**Calculated band gaps of crystals of space group Fm-3m**

For 10 crystals of space group Fm-3m, the band gaps were calculated in FLEUR at the LDA (VWN) level and are listed below. Relaxation of the crystal structures had been carried out with r2SCAN beforehand. No calculation is behind the mean atomic mass. It is fixed by the formula.

| crystal | band gap (eV) | mean atomic mass (u) |
|---|---|---|
| Pt7Sb | 0.0 | 185.9 |
| InPd7 | 0.0 | 107.5 |
| CuAg7 | 0.0 | 102.3 |
| InCu7 | 0.0 | 70.0 |
| Ba2LuSbO6 | 3.5 | 66.7 |
| In2Ni6C | 0.0 | 66.0 |
| Ba2ZrSnO6 | 4.0 | 58.1 |
| Rb2InAgF6 | 1.5 | 50.8 |
| Sr2ZrSnO6 | 4.1 | 48.1 |
| Ca2ZrSnO6 | 3.7 | 38.6 |

Along the series Ca2ZrSnO6 3.7 eV, Sr2ZrSnO6 4.1 eV, Ba2ZrSnO6 4.0 eV, one element moves down its group, but the band gap neither rises nor falls all the way. As a general tendency, a higher mean atomic mass goes with a smaller band gap in this table. Against the tendency, Ba2LuSbO6 shows a higher mean atomic mass than In2Ni6C (66.7 u vs. 66.0 u), while its band gap is larger (3.5 eV vs. 0.0 eV). Ba2LuSbO6 and In2Ni6C have nearly the same mean atomic mass (66.7 u and 66.0 u) but clearly different band gaps (3.5 eV and 0.0 eV). Averaged over the 4 crystals that contain oxygen, the band gap is 3.8 eV, against 0.2 eV for the rest.

As a caveat, a calculation of this type cannot confirm that all of these crystals can be made. Some are known only on paper.